Calculated with PBEsol in the unnamed code, the substitution energy, maximum gap near the Fermi level and change in volume per atom of 10 point defects in crystals that contain zinc are collected in the table below.

```
crystal	crystal structure	defect	substitution energy (eV)	max. gap near the Fermi level (eV)	change in volume (%)
ZnO	wurtzite	Te-doped, cell of 36 atoms	4.07	1.1	3.366
ZnSe	wurtzite	Pb-doped, cell of 36 atoms	1.53	0.8	3.194
ZnTe	zinc blende	Sn-doped, cell of 32 atoms	1.59	0.5	3.173
MgZn2O3	Pmm2	La-doped, cell of 48 atoms	-0.26	1.2	3.051
ZnS	R3m	Te-doped, cell of 30 atoms	1.28	1.8	2.638
Cu2ZnSnS4	I-4	Hf-doped, cell of 40 atoms	-0.17	0.3	2.229
MgZn4Se4S	R3m	Li-doped, cell of 30 atoms	0.20	1.6	0.324
Zn3CdSe4	P-43m	Ga-doped, cell of 32 atoms	1.00	0.9	0.199
ZnAg2GeTe4	I-4	Ga-doped, cell of 32 atoms	-0.52	0.3	-0.378
BaZnSO	Cmcm	Sr-doped, cell of 32 atoms	0.15	2.2	-1.115
```

Change in volume per atom and substitution energy tend to rise together here: a higher substitution energy mostly comes with a larger change in volume per atom. Compared with La-doped MgZn2O3, Ga-doped Zn3CdSe4 has the higher substitution energy (1.00 eV against -0.26 eV), yet its change in volume per atom, at 0.199 % against 3.051 %, is smaller. Neutral defects are assumed throughout, and the energies are for exchange of atoms with the pure elements.